Single layers that contain selenium: calculated ionisation energy and electron affinity

The following table gives calculated values of ionisation energy and electron affinity for 9 single layers that contain selenium. The calculations were carried out in GPAW at the PBEsol level.

\begin{tabular}{lrr}
\hline
crystal & ionisation energy (eV) & electron affinity (eV) \\
\hline
Ge4Se3S & 4.350 & 3.425 \\
ZnAl2Se4 & 4.694 & 3.562 \\
Zr8Te3Se5S8 & 5.155 & 5.108 \\
Hf4TiSe10 & 5.320 & 5.261 \\
Pt4SnSe10 & 5.425 & 4.453 \\
Bi2Sb4Se9 & 5.506 & 4.971 \\
Bi2Sb2TeSe5 & 5.596 & 4.998 \\
Zr2Hf2Se5S3 & 5.704 & 5.205 \\
Zr3SeS5 & 6.204 & 5.322 \\
\hline
\end{tabular}

Crystals with a higher ionisation energy tend to have a larger electron affinity as well, although the trend is not strict. One pair that departs from this trend is Bi2Sb2TeSe5 and Hf4TiSe10. Although the ionisation energy of Bi2Sb2TeSe5 is higher (5.596 eV compared with 5.320 eV), its electron affinity of 4.998 eV is smaller than the 5.261 eV found for Hf4TiSe10.

Another exception is found when Pt4SnSe10 is compared with Zr8Te3Se5S8. With 5.425 eV against 5.155 eV, Pt4SnSe10 has the higher ionisation energy of the two, yet its electron affinity is smaller, namely 4.453 eV as opposed to 5.108 eV for Zr8Te3Se5S8. Of all the crystals listed, Zr3SeS5 shows the largest electron affinity (5.322 eV) and Ge4Se3S the smallest (3.425 eV). The mean electron affinity amounts to 5.212 eV among the 3 crystals that contain zirconium and to 4.445 eV among the remaining ones.